I ran PBE calculations in SIESTA for 8 crystals that contain yttrium, and the table gives their formation energy, effective electron mass and band gap. The mean atomic mass is fixed by the formula of each crystal, so it is not an output of the calculations.

| crystal | structure | mean atomic mass (u) | formation energy (eV/atom) | electron mass (mₑ) | band gap (eV) |
|---|---|---|---|---|---|
| Y2Sc2AlN5 | C2/m | 36 | -1.793 | 0.27 | 0.3 |
| CsYF4 | R-3m | 50 | -3.800 | 0.48 | 6.9 |
| La2YScO6 | Pm | 51 | -3.507 | 0.68 | 3.5 |
| NaYF4 | R-3m | 31 | -3.754 | 0.56 | 6.8 |
| SrY2SnO6 | R32 | 48 | -2.711 | 0.43 | 1.3 |
| Cs2Y2Cd2Te5Se | Amm2 | 115 | -1.224 | 0.36 | 1.5 |
| YAl4N5 | R-3m | 27 | -1.310 | 0.49 | 0.4 |
| YGaN2 | P3m1 | 47 | -1.000 | 0.18 | 1.1 |

The band gap and the formation energy tend to move in opposite directions in this set. Against this trend, Cs2Y2Cd2Te5Se has a formation energy of -1.224 eV/atom, which is higher than the -1.793 eV/atom of Y2Sc2AlN5, although its band gap of 1.5 eV is larger than the 0.3 eV of Y2Sc2AlN5. The band gap is largest for CsYF4 (6.9 eV) and smallest for Y2Sc2AlN5 (0.3 eV).